**Maximum atomic spin moment and density of crystals of two elements**

Below are 8 crystals of two elements. The maximum atomic spin moment and density in the table come from PBEsol calculations run in VASP 6.6.1.

| crystal | structure | max. spin moment of an atom (μB) | density (g/cm³) |
|---|---|---|---|
| AgRu | P4/mmm | 0.0 | 11.61 |
| Ce3Sn | Cu3Au type | 0.6 | 8.72 |
| Ni6Pd | Immm | 0.7 | 9.85 |
| CoNi4 | I4/m | 1.7 | 9.41 |
| HfCr | WC type | 2.1 | 11.15 |
| Fe4Co | I4/mmm | 2.5 | 8.52 |
| ErSb | rock salt | 2.6 | 8.33 |
| GdIr3 | Cu3Au type | 6.7 | 18.78 |

For this set, knowing the density tells you little about the maximum atomic spin moment. GdIr3 has the largest maximum atomic spin moment in the table at 6.7 μB, and AgRu the smallest maximum atomic spin moment at 0.0 μB.